# Minimum direct gap, electron affinity and ionisation energy of single layers

In this section we look at 14 single layers, whose minimum direct gap, electron affinity and ionisation energy were calculated with r2SCAN in GPAW 26.7.0 and are given in the table below. The starting point for these calculations was a set of structures already relaxed with r2SCAN+D3(BJ).

```
crystal    minimum direct gap (eV)  electron affinity (eV)  ionisation energy (eV)
CdH2O2                        2.90                    1.77                   4.662
Hf2TeSeS2                     0.44                    4.82                   5.172
SiH                           2.72                    2.82                   5.265
Bi2Te3                        1.48                    4.31                   5.605
NbSeSBr2                      1.50                    4.34                   5.819
HfSe2                         1.80                    4.91                   5.901
W3MoS8                        1.89                    4.11                   5.992
GeSnS4                        1.93                    4.32                   6.058
GaSe                          2.68                    3.48                   6.072
MnS2                          0.89                    5.29                   6.107
MoS2                          1.80                    4.39                   6.136
SbI3                          2.56                    3.86                   6.317
SnSe2                         1.46                    5.21                   6.336
SnS2                          2.23                    5.14                   7.108
```

In most cases, a crystal with a larger electron affinity has a smaller minimum direct gap, though this should be read as a tendency rather than a strict rule. Looking closely, SnS2 and Bi2Te3 do not fit the pattern. The electron affinity is 5.14 eV for SnS2 and 4.31 eV for Bi2Te3, while the minimum direct gap is 2.23 eV for SnS2 and 1.48 eV for Bi2Te3, so the minimum direct gap of SnS2 is larger. Although the electron affinity of Hf2TeSeS2, 4.82 eV, is close to that of HfSe2, 4.91 eV, the minimum direct gap of the two is clearly different: 0.44 eV against 1.80 eV.